**Crystals of three elements: calculated maximum atomic spin moment, degree of spin polarisation near the Fermi level and density of states near the Fermi level**

Calculations with PBEsol in Quantum ESPRESSO supply the maximum atomic spin moment, degree of spin polarisation near the Fermi level and density of states near the Fermi level of the 12 crystals of three elements gathered in the following table. The structures used here had been relaxed beforehand with PBE. The mean atomic mass in the table is not a result of the calculations but follows from the formula.

\begin{tabular}{lrrrr}
\hline
crystal & max. spin moment of an atom (μB) & mean atomic mass (u) & degree of spin polarisation (\%) & DOS within 0.2 eV of the Fermi level (states/eV per atom) \\
\hline
CoNi2Pt (R3m) & 1.913 & 92.8 & 72.67 & 1.31 \\
Co2NiCu (Pmm2) & 1.776 & 60.0 & 68.97 & 1.10 \\
MnFe2Co (C2/m) & 2.539 & 56.4 & 41.09 & 1.05 \\
CsCoCl3 (P6\_3/mmc) & 2.479 & 59.6 & 100.00 & 0.88 \\
Fe2Co3Ni3 (P4mm) & 2.775 & 58.1 & 61.96 & 0.81 \\
CoCuAg2 (R3m) & 1.845 & 84.6 & 62.56 & 0.79 \\
MnFe2Pd3 (P4/mmm) & 3.797 & 81.0 & 59.66 & 0.73 \\
CaIrO3 (Cmcm) & 0.271 & 56.1 & 11.64 & 0.56 \\
Zr2VN3 (I4/mmm) & 1.049 & 45.9 & 33.74 & 0.55 \\
Al2CoCu (P4/mmm) & 0.369 & 44.1 & 1.73 & 0.46 \\
CrCd2O4 (I4/mmm) & 1.478 & 48.7 & 84.24 & 0.32 \\
Na2CuO2 (Immm) & 0.406 & 28.3 & 22.28 & 0.29 \\
\hline
\end{tabular}

Broadly, the mean atomic mass and the maximum atomic spin moment move in the same direction: the higher the one, the larger the other, with some exceptions. An exception appears with CoCuAg2 and Fe2Co3Ni3. Although CoCuAg2 has the higher mean atomic mass (84.6 u against 58.1 u), its maximum atomic spin moment of 1.845 μB is smaller than the 2.775 μB of Fe2Co3Ni3. In the comparison of Co2NiCu with MnFe2Co, the tendency is also broken. Here Co2NiCu shows the higher mean atomic mass, 60.0 u as opposed to 56.4 u, but a maximum atomic spin moment of 1.776 μB that is smaller than the 2.539 μB of MnFe2Co.